Table of crystals of space group P-6m2 with maximum zone-centre phonon frequency without LO shift and lattice parameter a

Below are 6 crystals of space group P-6m2. Their maximum zone-centre phonon frequency without LO shift and lattice parameter a were calculated with PBEsol+D3(BJ)-ATM. The program was the unnamed code. The mean atomic mass is not a result of the calculations. It follows from the formula.

| crystal | max. phonon at Γ, no LO shift (cm⁻¹) | a (Å) | mean atomic mass (u) |
|---|---|---|---|
| GeSiC2 | 938 | 3.1499 | 31 |
| AlGaIn2O6 | 730 | 3.2784 | 42 |
| AlGaIn2S6 | 460 | 3.9190 | 52 |
| WMoSe2S2 | 432 | 3.1731 | 84 |
| AlGaIn2Se6 | 368 | 4.1323 | 80 |
| GaInS2 | 341 | 3.6716 | 62 |

GeSiC2 has the highest maximum zone-centre phonon frequency without LO shift, with 938 cm⁻¹. GaInS2 has the lowest, with 341 cm⁻¹. Crystals with a higher maximum zone-centre phonon frequency without LO shift mostly have a lower mean atomic mass. An exception is WMoSe2S2. Its maximum zone-centre phonon frequency without LO shift of 432 cm⁻¹ is higher than the 341 cm⁻¹ of GaInS2. Its mean atomic mass of 84 u is higher than the 62 u of GaInS2. Calculations of this kind do not show whether all of these crystals can be made. Some of them exist only on paper.